The maximum atomic spin moment and gap between filled and empty levels of point defects in crystals that contain zirconium as calculated

I used SIESTA 5.4.2 with LDA to calculate the maximum atomic spin moment and gap between filled and empty levels of 6 point defects in crystals that contain zirconium. The table collects the results. Before the calculations, the crystal structures had been relaxed with PBE.

```
crystal	crystal structure	defect	max. spin moment of an atom (μB)	gap between filled and empty levels (eV)
Zr3HfO8	P-42m	Zr vacancy (site 1 of 2), cell of 23 atoms	0.7	0.00
ZrHfO4	P-4m2	Hf vacancy, cell of 23 atoms	0.7	0.00
ZrHf3O8	Pmm2	Hf vacancy (site 1 of 2), cell of 23 atoms	0.7	0.00
ZrHfGe2O8	I-4	Ge vacancy (site 1 of 2), cell of 23 atoms	0.7	0.08
ZrO2	P4_2/nmc	Sb-doped, cell of 24 atoms	0.2	0.15
ZrHfSi2O8	I-4m2	B-doped, cell of 48 atoms	0.2	0.16
```

I find that a larger gap between filled and empty levels usually goes with a smaller maximum atomic spin moment here.